# Results of a calculation of work function, density of states near the Fermi level and surface energy for films that contain ruthenium

Collected here are the work function, density of states near the Fermi level and surface energy of 13 films that contain ruthenium. None of the values is taken from experiment, since each was obtained in an r2SCAN calculation with VASP 6.6.1.

```
crystal,crystal structure,film,work function (eV),DOS within 0.2 eV of the Fermi level (states/eV per atom),surface energy (J/m²)
PdRuSiGe(100),P2_1,14.4 Å,4.412,0.280,1.39
Ti4AlRu5(101),P4/mmm,11.9 Å,3.548,0.353,3.12
NbAlRu2(110),P4/mmm,8.7 Å,4.563,0.495,2.42
RuO2(001),rutile,4.6 Å,4.481,0.537,2.30
TaNb4Ru5(100),C2/m,19.9 Å,3.953,0.624,2.47
RuWN(100),P4/nmm,4.2 Å,4.670,0.627,2.26
RuMoSi(110),half-Heusler,4.1 Å,4.332,0.717,2.47
Nb2PtRu(110),P4/mmm,6.0 Å,4.616,0.970,2.43
RhRu2(001),C2/m,18.4 Å,4.923,1.050,2.63
Rh2Ru5(100),C2/m,13.2 Å,4.702,1.159,2.85
RhRu(001),C2/m,8.2 Å,5.031,1.339,2.75
PtRu(11-20),WC type,8.2 Å,4.993,1.354,2.45
Ni2PtRu3(100),Pmma,7.4 Å,5.092,1.572,2.60
```

The density of states near the Fermi level spans a range from 0.280 states/eV per atom for PdRuSiGe(100) up to 1.572 states/eV per atom for Ni2PtRu3(100). On the whole, the work function is larger where the density of states near the Fermi level is higher, even if not every pair of crystals follows this pattern. Not all crystals follow the trend, as RuMoSi(110) and NbAlRu2(110) show. The density of states near the Fermi level is higher for RuMoSi(110) (0.717 states/eV per atom versus 0.495 states/eV per atom), but the work function of RuMoSi(110), 4.332 eV, is smaller than that of NbAlRu2(110), 4.563 eV. If only the 3 crystals that contain platinum are considered, the average density of states near the Fermi level is 1.299 states/eV per atom, whereas the other crystals give an average of 0.718 states/eV per atom.